# Maximum atomic spin moments of crystals that contain manganese, as calculated

For 14 crystals that contain manganese we calculated the maximum atomic spin moments with WC in GPAW, and the table collects the results. We took the structures as relaxed with PBE and did not relax them again. Unlike the other columns, the mean atomic mass is fixed by the formula alone.

<table>
<tr><th>crystal</th><th>max. spin moment of an atom (μB)</th><th>mean atomic mass (u)</th></tr>
<tr><td>LiMnF3 (R-3c)</td><td>4.49</td><td>23.77</td></tr>
<tr><td>LiMnF3 (Pccn)</td><td>4.49</td><td>23.77</td></tr>
<tr><td>LiMnAsO4 (Pnma)</td><td>4.39</td><td>28.69</td></tr>
<tr><td>KMnF3 (cubic perovskite)</td><td>4.38</td><td>30.21</td></tr>
<tr><td>Na2MnCl4 (Pbam)</td><td>4.35</td><td>34.67</td></tr>
<tr><td>MnGeS2 (C2/m)</td><td>4.13</td><td>47.92</td></tr>
<tr><td>VMn2BiO7 (Cm)</td><td>3.52</td><td>43.80</td></tr>
<tr><td>MnFeAgO4 (Imma)</td><td>3.49</td><td>40.38</td></tr>
<tr><td>Mn2FeNi (P4/mmm)</td><td>3.37</td><td>56.10</td></tr>
<tr><td>MnCoP (P-62m)</td><td>2.68</td><td>48.28</td></tr>
<tr><td>MgMnGe (P4/nmm)</td><td>2.09</td><td>50.62</td></tr>
<tr><td>VMnP (P4/nmm)</td><td>1.41</td><td>45.62</td></tr>
<tr><td>Mn3Al (Fm-3m)</td><td>0.85</td><td>47.95</td></tr>
<tr><td>Mn4AlGaP4 (C2/m)</td><td>0.47</td><td>44.04</td></tr>
</table>

As a rough pattern, crystals with a higher mean atomic mass tend to have a smaller maximum atomic spin moment, though not every pair follows it. One pair that breaks the pattern is Mn2FeNi and Mn4AlGaP4. The mean atomic mass of Mn2FeNi is 56.10 u and that of Mn4AlGaP4 is 44.04 u, yet the maximum atomic spin moment of Mn2FeNi, 3.37 μB, is larger than the 0.47 μB of Mn4AlGaP4. For the 3 crystals that contain phosphorus, the maximum atomic spin moment averages 1.52 μB, compared with 3.60 μB for the remaining ones. MnCoP and Mn3Al have nearly the same mean atomic mass, 48.28 u and 47.95 u, but their maximum atomic spin moment differs clearly: 2.68 μB against 0.85 μB.

Keep in mind that a calculation of this kind cannot show whether each of these crystals can actually be made. Some of them exist only on paper.